**Substitution energy and change in volume per atom of lead-doped crystals that contain selenium**

The substitution energy and change in volume per atom shown below were not measured but calculated, with PBE+D3(BJ) in GPAW, for 6 lead-doped crystals that contain selenium.

| crystal | crystal structure | defect | substitution energy (eV) | change in volume (%) |
|---|---|---|---|---|
| BiSe | P-3m1 | Pb-doped, cell of 36 atoms | −0.27 | −0.266 |
| Ga2In2TeSe3 | P3m1 | Pb-doped, cell of 32 atoms | 1.18 | 1.080 |
| GaIn3Te2Se2 | P3m1 | Pb-doped, cell of 32 atoms | 1.08 | 1.234 |
| In4TeSe2S | P3m1 | Pb-doped, cell of 32 atoms | 1.13 | 1.294 |
| Ga4Se3S | P3m1 | Pb-doped, cell of 32 atoms | 1.86 | 2.309 |
| GaInSeS | P3m1 | Pb-doped, cell of 32 atoms | 1.48 | 2.629 |

As a rule of thumb for this table, a larger change in volume per atom mostly comes with a higher substitution energy, even if not every pair of crystals follows it. Not every pair follows the trend, however. Pb-doped GaIn3Te2Se2 has a larger change in volume per atom than Pb-doped Ga2In2TeSe3, with 1.234 % compared with 1.080 %, but its substitution energy of 1.08 eV is lower than the 1.18 eV of Pb-doped Ga2In2TeSe3. If we sort the table by change in volume per atom, Pb-doped GaInSeS comes out on top with 2.629 %, and Pb-doped BiSe sits at the bottom with −0.266 %. Averaged over the 3 crystals that contain sulfur, the change in volume per atom is 2.077 %. For all the other crystals, the average is 0.683 %. In this example the defects carry no charge, and their energies are for atoms exchanged with the pure elements.